## Crystals of space group P-31m that contain oxygen: lattice parameter c, density, band gap and mean nearest-neighbour distance

This memo reports lattice parameter c, density, band gap and mean nearest-neighbour distance for 6 crystals of space group P-31m that contain oxygen. All values come from HSE06 calculations in the unnamed code.

| crystal | c (Å) | density (g/cm³) | band gap (eV) | mean nearest-neighbour distance (Å) |
|---|---|---|---|---|
| SrBi2O6 | 5.39 | 6.97 | 2.92 | 2.15 |
| SrTa2O6 | 5.34 | 6.95 | 6.10 | 2.05 |
| Li3AlGa2O6 | 4.98 | 4.49 | 6.44 | 1.99 |
| ZrGe2O6 | 4.57 | 5.90 | 5.36 | 1.91 |
| CaCo2O6 | 5.14 | 4.17 | 0.00 | 1.87 |
| CoAs2O6 | 4.52 | 5.68 | 4.13 | 1.86 |

SrBi2O6 has the highest density in the table, at 6.97 g/cm³, and CaCo2O6 the lowest, at 4.17 g/cm³. In general, where the mean nearest-neighbour distance is larger, the density is higher too. Li3AlGa2O6 and ZrGe2O6 go the other way. Li3AlGa2O6 has the larger mean nearest-neighbour distance, 1.99 Å against 1.91 Å, and still its density is lower, 4.49 g/cm³ against 5.90 g/cm³. With a mean nearest-neighbour distance of 1.87 Å for CaCo2O6 and 1.86 Å for CoAs2O6, the two match closely, yet their densities differ clearly: 4.17 g/cm³ against 5.68 g/cm³.